# A table of films that contain vanadium with their density of states near the Fermi level, surface energy and work function

Below are 11 films that contain vanadium. Their density of states near the Fermi level, surface energy and work function come from r2SCAN calculations carried out in the unnamed code.

```
crystal         crystal structure    film  DOS within 0.2 eV of the Fermi level (states/eV per atom)  surface energy (J/m²)  work function (eV)
V2CoRhGe2(100)             Pmn2_1   7.4 Å                                                        0.9                   2.04                4.68
TaV2MoC4(010)                C2/m   4.5 Å                                                        0.6                   3.22                4.32
VW3(010)                     Cmmm  11.1 Å                                                        0.7                   3.44                4.86
Ta2VC3(010)                  Immm   6.5 Å                                                        0.4                   1.56                3.63
VCrAs2(010)                Pmc2_1  18.5 Å                                                        0.6                   2.22                3.41
TiVSi2Ge2(110)               F222   8.2 Å                                                        0.7                   2.06                4.12
V2In(110)                  I4/mmm   4.5 Å                                                        1.1                   1.74                4.58
V8Au(110)                  I4/mmm  18.8 Å                                                        1.2                   3.22                4.66
V3GeN(110)                   Cmcm   8.6 Å                                                        0.8                   2.36                3.87
NbVC2(11-20)                P-6m2   7.3 Å                                                        0.4                   2.48                3.58
VAl3(100)                  I4/mmm   3.8 Å                                                        1.1                   2.10                4.46
```

Of all entries, VW3(010) has the highest surface energy (3.44 J/m²) and Ta2VC3(010) has the lowest (1.56 J/m²). The work function and the surface energy vary here without a clear connection. The work function hardly separates V2CoRhGe2(100) from V8Au(110) (4.68 eV and 4.66 eV), while the surface energy does: 2.04 J/m² for V2CoRhGe2(100), 3.22 J/m² for V8Au(110).